# Computed formation energy, mean nearest-neighbour distance and density of crystals of space group Pbcn

For 13 crystals of space group Pbcn, the table gives formation energy, mean nearest-neighbour distance and density. The values come from SevenNet-0 calculations run in SevenNet. Unlike the other columns, the mean atomic mass needs no calculation beyond the formula.

| crystal | formation energy (eV/atom) | mean nearest-neighbour distance (Å) | density (g/cm³) | mean atomic mass (u) |
|---|---|---|---|---|
| PbO2 | -0.864 | 2.1792 | 9.16 | 80 |
| TiO2 | -3.072 | 1.8775 | 4.21 | 27 |
| GeO2 | -1.622 | 1.8960 | 6.09 | 35 |
| In2O3 | -1.576 | 2.1712 | 7.17 | 56 |
| ZnF2 | -2.274 | 2.0351 | 4.75 | 34 |
| SnO2 | -1.673 | 2.0661 | 6.74 | 50 |
| SiO2 | -2.578 | 1.7770 | 4.21 | 20 |
| TaAlO4 | -2.960 | 1.9060 | 7.32 | 45 |
| Ga2O3 | -1.801 | 1.9602 | 6.35 | 37 |
| NbAlO4 | -2.772 | 1.9029 | 4.90 | 31 |
| W2C | -0.193 | 2.1208 | 16.61 | 127 |
| Al2O3 | -2.956 | 1.8789 | 3.95 | 20 |
| Y2O3 | -3.530 | 2.2506 | 5.18 | 45 |

Crystals with a higher mean atomic mass mostly have a larger mean nearest-neighbour distance as well. Compare W2C with Y2O3. W2C has the higher mean atomic mass, 127 u against 45 u, and still its mean nearest-neighbour distance of 2.1208 Å is smaller than the 2.2506 Å of Y2O3. Likewise, TaAlO4 has a higher mean atomic mass than ZnF2, 45 u compared with 34 u, while its mean nearest-neighbour distance is smaller, with 1.9060 Å for TaAlO4 and 2.0351 Å for ZnF2. In SiO2 1.7770 Å, GeO2 1.8960 Å, SnO2 2.0661 Å, PbO2 2.1792 Å, only one element changes, going down a group, and the mean nearest-neighbour distance increases every time. Mean nearest-neighbour distance ranges from 1.7770 Å for SiO2 up to 2.2506 Å for Y2O3.